For 9 crystals of space group P-3m1, bulk modulus, linear thermal expansion coefficient at 300 K and heat capacity at 300 K were calculated with PET-OMAD-S using UPET 0.3.1. The results are tabulated below.

\begin{tabular}{lrrr}
\hline
crystal & bulk modulus (GPa) & linear thermal expansion at 300 K (×10⁻⁶/K) & isobaric heat capacity at 300 K (J/(K·mol of atoms)) \\
\hline
Si3Ge & 83 & 1.71 & 20.9 \\
TiTaN2 & 285 & 6.58 & 19.6 \\
ZrTaN2 & 267 & 7.20 & 19.7 \\
HfTaN2 & 281 & 7.37 & 20.3 \\
Al3NiRu2 & 192 & 8.76 & 22.2 \\
Al3Co2Rh & 184 & 9.62 & 22.1 \\
Sc3Au2Rh & 118 & 11.84 & 24.3 \\
SrCd2As2 & 52 & 14.84 & 24.7 \\
Ga3Ni2 & 129 & 14.99 & 24.1 \\
\hline
\end{tabular}

The linear thermal expansion coefficient at 300 K ranges from 1.71 ×10⁻⁶/K for Si3Ge to 14.99 ×10⁻⁶/K for Ga3Ni2. In most cases, the linear thermal expansion coefficient at 300 K increases as the heat capacity at 300 K does. One exception is Si3Ge compared with ZrTaN2: its heat capacity at 300 K is higher (20.9 J/(K·mol of atoms) against 19.7 J/(K·mol of atoms)), but its linear thermal expansion coefficient at 300 K is smaller (1.71 ×10⁻⁶/K against 7.20 ×10⁻⁶/K). Replacing one element by the next in its group raises the linear thermal expansion coefficient at 300 K each time: TiTaN2 6.58 ×10⁻⁶/K, ZrTaN2 7.20 ×10⁻⁶/K, HfTaN2 7.37 ×10⁻⁶/K.